This entry covers 8 crystals of space group Imm2 that contain phosphorus. Their density, formation energy, band gap and volume per atom come from WC calculations run in SIESTA.

```
crystal     density (g/cm³)  formation energy (eV/atom)  band gap (eV)  volume per atom (Å³)
Al5As4P                 3.4                       -0.50          1.354                22.658
Al3SbAsP                3.5                       -0.36          1.049                24.346
Al3Ga2As4P              4.0                       -0.43          1.220                22.753
Al3Sb2As4P              4.1                       -0.03          0.000                26.586
GaSb2AsP2               4.7                        0.23          0.000                26.376
Ga3SbAsP                5.0                       -0.23          0.203                24.115
In8Sb6AsP               5.5                       -0.08          0.000                33.122
TaNbP2                  8.9                       -1.06          0.000                15.631
```

In8Sb6AsP has the largest volume per atom in the table, at 33.122 Å³, and TaNbP2 the smallest, at 15.631 Å³. A higher formation energy tends to come with a larger volume per atom in this table. GaSb2AsP2 does not fit this tendency. Its formation energy is higher than that of In8Sb6AsP (0.23 eV/atom against -0.08 eV/atom), yet its volume per atom is smaller (26.376 Å³ against 33.122 Å³). Averaged over the 5 crystals that contain antimony, the volume per atom is 26.909 Å³. For the rest it is 20.347 Å³.

Measured band gaps are usually larger than those calculated with WC. Not every crystal here has necessarily been made. Calculations like these cannot tell which ones can be, and some exist only on paper.